# Calculated band gap, electron affinity and ionisation energy of films with (110) faces

Listed: band gap, electron affinity and ionisation energy of 9 films with (110) faces, computed with optB88-vdW in CP2K. Structures were relaxed beforehand with PBE, not with the method used here.

| crystal | crystal structure | film | band gap (eV) | electron affinity (eV) | ionisation energy (eV) |
|---|---|---|---|---|---|
| In2Ge2O7(110) | C2/m | 5.3 Å | 1.49 | 6.2 | 7.7 |
| BaSrO2(110) | P4/mmm | 8.2 Å | 1.79 | 1.6 | 3.4 |
| GaAs(110) | zinc blende | 22.4 Å | 0.42 | 4.6 | 5.0 |
| GeSn(110) | zinc blende | 6.6 Å, H-capped | 0.86 | 4.0 | 4.9 |
| NaS2(110) | I-42d | 10.3 Å | 1.76 | 3.6 | 5.4 |
| Li3Sb(110) | Fm-3m | 4.6 Å | 0.59 | 3.1 | 3.7 |
| ScN(110) | rock salt | 9.6 Å | 0.54 | 3.2 | 3.7 |
| SiC(110) | zinc blende | 10.9 Å, H-capped | 2.08 | 3.3 | 5.3 |
| K3GaP2(110) | C2/c | 14.6 Å | 1.00 | 2.6 | 3.6 |

The largest band gap is found for SiC(110) (2.08 eV), the smallest for GaAs(110) (0.42 eV). The electron affinity and the band gap appear unrelated here.